## Crystals of space group Pm that contain antimony compared by band gaps

We calculate the band gaps of 10 crystals of space group Pm that contain antimony with PBEsol, using GPAW, and collect the results in the table below. We use crystal structures that were previously relaxed with PBE. The calculations do not produce the mean atomic mass, which follows from the chemical formula.

| crystal | mean atomic mass (u) | band gap (eV) |
|---|---|---|
| Ta3SbO10 | 59 | 1.1 |
| AlGaSbAs | 73 | 0.0 |
| InB3Sb4 | 79 | 0.0 |
| Al2In2BiSbP2 | 85 | 0.0 |
| AlGa2InSb4 | 96 | 0.0 |
| Sc2Sb2Te5Se | 105 | 0.8 |
| Cs2LiSbI4Br2 | 106 | 0.5 |
| Sc2BiSbTe4Se2 | 109 | 0.4 |
| Sb2As2Te5Se | 111 | 0.3 |
| BiSb3Te4Se2 | 124 | 0.4 |

The mean atomic mass and the band gap show no clear relation in this table. The mean band gap is 0.0 eV among the 3 crystals that contain indium and 0.5 eV among the others.